### Formation energy, Fermi velocity and density of states near the Fermi level of crystals of space group P2/m that contain molybdenum

For 8 crystals of space group P2/m that contain molybdenum, the table gives the formation energy, Fermi velocity and density of states near the Fermi level, as calculated with PBEsol in GPAW. Mean atomic mass: taken from the formula, not from the calculations.

```
crystal  formation energy (eV/atom)  mean atomic mass (u)  mean Fermi velocity (×10⁵ m/s)  DOS within 0.2 eV of the Fermi level (states/eV per atom)
NbW2Mo                      -0.0681                   139                           7.721                                                        0.4
TaMo3                       -0.0961                   117                           7.182                                                        0.4
WMo3                        -0.0041                   118                           7.130                                                        0.6
NiMo3                        0.1263                    87                           3.487                                                        0.9
MgNbMo2                      0.2335                    77                           3.981                                                        0.7
HfNbMo2                      0.0156                   116                           4.347                                                        1.1
TaNbMo2                     -0.0943                   116                           6.157                                                        0.6
TaW2Mo                      -0.0838                   161                           7.588                                                        0.4
```

Of all entries, NbW2Mo has the highest Fermi velocity and NiMo3 the lowest: 7.721 ×10⁵ m/s and 3.487 ×10⁵ m/s. Crystals with a higher mean atomic mass mostly have a higher Fermi velocity as well. This does not hold for WMo3 and TaMo3. The mean atomic mass of WMo3, 118 u, exceeds the 117 u of TaMo3, but the Fermi velocity of WMo3 is lower: 7.130 ×10⁵ m/s against 7.182 ×10⁵ m/s. WMo3 and HfNbMo2: mean atomic mass 118 u and 116 u, Fermi velocity 7.130 ×10⁵ m/s and 4.347 ×10⁵ m/s. Almost equal in the one, clearly apart in the other.